For 12 point defects in crystals that contain carbon, the distance to the site's neighbours, change in volume per atom and density of states near the Fermi level were calculated with HSE06 using the unnamed plane-wave code, and the results are given in the table.

<table>
<tr><th>crystal</th><th>crystal structure</th><th>defect</th><th>mean distance to neighbours (Å)</th><th>change in volume (%)</th><th>DOS within 0.4 eV of the Fermi level (states/eV per atom)</th></tr>
<tr><td>TaC</td><td>rock salt</td><td>6.25% Al</td><td>2.17</td><td>-0.72</td><td>0.276</td></tr>
<tr><td>B13C2</td><td>R-3m</td><td>N-doped, cell of 60 atoms</td><td>1.73</td><td>-0.71</td><td>0.120</td></tr>
<tr><td>Ga2Mo2C</td><td>P6_3/mmc</td><td>6.25% V</td><td>2.01</td><td>-0.70</td><td>0.331</td></tr>
<tr><td>Zr5Ga2C3</td><td>R-3m</td><td>Ge-doped, cell of 30 atoms</td><td>3.14</td><td>-0.56</td><td>0.231</td></tr>
<tr><td>Sc2C</td><td>CdI2 type</td><td>Zr-doped, cell of 27 atoms</td><td>2.23</td><td>-0.29</td><td>0.572</td></tr>
<tr><td>W2C</td><td>P-31m</td><td>Mo-doped, cell of 27 atoms</td><td>2.10</td><td>-0.05</td><td>0.446</td></tr>
<tr><td>GaMo2C</td><td>P6_3/mmc</td><td>W-doped, cell of 32 atoms</td><td>2.09</td><td>0.10</td><td>0.441</td></tr>
<tr><td>Nb2AlC</td><td>P6_3/mmc</td><td>5.56% Sn</td><td>3.03</td><td>0.49</td><td>0.289</td></tr>
<tr><td>HfC</td><td>rock salt</td><td>12.5% F</td><td>2.42</td><td>0.66</td><td>0.191</td></tr>
<tr><td>Nb2GaC</td><td>P6_3/mmc</td><td>Hf-doped, cell of 32 atoms</td><td>2.23</td><td>0.67</td><td>0.317</td></tr>
<tr><td>Ti7TaC4</td><td>R3m</td><td>Zr-doped, cell of 48 atoms</td><td>2.23</td><td>0.77</td><td>0.307</td></tr>
<tr><td>Ti8C5</td><td>R-3m</td><td>3.12% Zr</td><td>2.24</td><td>1.05</td><td>0.333</td></tr>
</table>

Within this set, the density of states near the Fermi level cannot be inferred from the change in volume per atom, as no clear trend connects the two. The crystals N-doped B13C2 and Ga2Mo2C with 6.25% V have nearly the same change in volume per atom (-0.71 % and -0.70 %) but clearly different densities of states near the Fermi level (0.120 states/eV per atom and 0.331 states/eV per atom).